We report the minimum direct gap, surface energy and mean nearest-neighbour distance of 16 films that contain calcium, calculated at the PBEsol level with GPAW 26.7.0.

| crystal | crystal structure | film | minimum direct gap (eV) | surface energy (J/m²) | mean nearest-neighbour distance (Å) |
|---|---|---|---|---|---|
| CaMgTe2(11-20) | P3m1 | 7.1 Å | 2.5 | 0.33 | 2.81 |
| CaMoO4(001) | I4_1/a | 5.7 Å | 3.7 | 0.44 | 1.85 |
| CaSe(001) | rock salt | 5.9 Å | 2.3 | 0.42 | 2.89 |
| CaCdAsBr(11-20) | P-6m2 | 7.2 Å | 1.7 | 0.14 | 2.69 |
| SrCaTi2O6(100) | I-42m | 5.4 Å | 3.3 | 0.93 | 1.95 |
| Ca2Ge2Te3Se3(010) | Cm | 9.6 Å | 0.8 | 0.26 | 2.64 |
| CaYAsS(110) | P4/mmm | 11.4 Å | 0.3 | 0.66 | 2.82 |
| BaCaZr2O6(100) | Imm2 | 5.8 Å | 3.5 | 0.99 | 2.07 |
| CaSeO4(001) | I4_1/a | 8.7 Å | 3.6 | 0.41 | 1.78 |
| Ca2SnO4(010) | Pbam | 9.7 Å | 2.8 | 1.31 | 2.12 |
| CaTe(001) | rock salt | 12.6 Å | 1.6 | 0.35 | 3.11 |
| CaCd2Sb2(10-11) | P-3m1 | 10.6 Å | 0.7 | 0.58 | 2.87 |
| CaLiGaAs2(11-20) | P3m1 | 6.2 Å | 0.7 | 0.70 | 2.55 |
| CaGaAgSb2(11-20) | P3m1 | 4.5 Å | 1.2 | 0.44 | 2.74 |
| CaS(001) | rock salt | 11.3 Å | 2.3 | 0.49 | 2.79 |
| CaZnF4(001) | I4_1/a | 11.0 Å | 5.0 | 0.48 | 1.98 |

As a general tendency, the minimum direct gap is smaller in crystals whose mean nearest-neighbour distance is larger. The trend does not hold for CaSe(001) and CaLiGaAs2(11-20). Although CaSe(001) has the larger mean nearest-neighbour distance (2.89 Å versus 2.55 Å), its minimum direct gap of 2.3 eV is larger than the 0.7 eV of CaLiGaAs2(11-20).